## Crystals that contain germanium: band gaps

The table lists the band gaps of 6 crystals that contain germanium, calculated with SCAN in GPAW 26.7.0. Before these calculations, the structures had been relaxed with a different method, r2SCAN+D3(BJ). The mean atomic mass is not a calculated result. It follows directly from the chemical formula.

```json
[
  {"crystal": "GeI4 (P-43m)", "band gap (eV)": 1.16, "mean atomic mass (u)": 116},
  {"crystal": "Ge3Se4S2 (P-3m1)", "band gap (eV)": 0.00, "mean atomic mass (u)": 66},
  {"crystal": "GeC (P6_3/mmc)", "band gap (eV)": 1.18, "mean atomic mass (u)": 42},
  {"crystal": "Si5Ge4C3 (P3m1)", "band gap (eV)": 0.00, "mean atomic mass (u)": 39},
  {"crystal": "Ge2CO2 (I-4m2)", "band gap (eV)": 1.90, "mean atomic mass (u)": 38},
  {"crystal": "GeO2 (CdI2 type)", "band gap (eV)": 3.87, "mean atomic mass (u)": 35}
]
```

As a rule, a higher mean atomic mass goes with a smaller band gap, though not in every case. GeI4 and Si5Ge4C3 run against this tendency. Although the mean atomic mass of GeI4 is higher, 116 u as against 39 u, its band gap (1.16 eV) is larger than that of Si5Ge4C3 (0.00 eV).